### Calculated effective hole mass, band gap and effective electron mass across crystals of space group P-4m2

We compute the effective hole mass, band gap and effective electron mass of 8 crystals of space group P-4m2 with PBEsol, using VASP, and collect the results in the table.

<table>
<tr><th>crystal</th><th>hole mass (mₑ)</th><th>band gap (eV)</th><th>electron mass (mₑ)</th></tr>
<tr><td>LiIn3As2Se2</td><td>0.1</td><td>0.3</td><td>0.041</td></tr>
<tr><td>RbMgInP2</td><td>0.7</td><td>0.9</td><td>0.193</td></tr>
<tr><td>CdSiP2</td><td>0.2</td><td>0.4</td><td>0.228</td></tr>
<tr><td>CdPbSe2</td><td>0.6</td><td>0.7</td><td>0.290</td></tr>
<tr><td>ZrSnC2</td><td>0.6</td><td>0.3</td><td>0.307</td></tr>
<tr><td>AlGa7P8</td><td>0.2</td><td>1.4</td><td>0.321</td></tr>
<tr><td>ScBN2</td><td>1.3</td><td>0.5</td><td>0.669</td></tr>
<tr><td>MgMn3S4</td><td>2.1</td><td>1.0</td><td>1.757</td></tr>
</table>

A larger effective electron mass tends to go with a larger effective hole mass in this set. One exception involves AlGa7P8 and RbMgInP2. The effective electron mass of AlGa7P8 is larger (0.321 mₑ against 0.193 mₑ), but its effective hole mass is smaller (0.2 mₑ against 0.7 mₑ). The table places MgMn3S4 at the top in effective electron mass, with 1.757 mₑ, and LiIn3As2Se2 at the bottom, with 0.041 mₑ.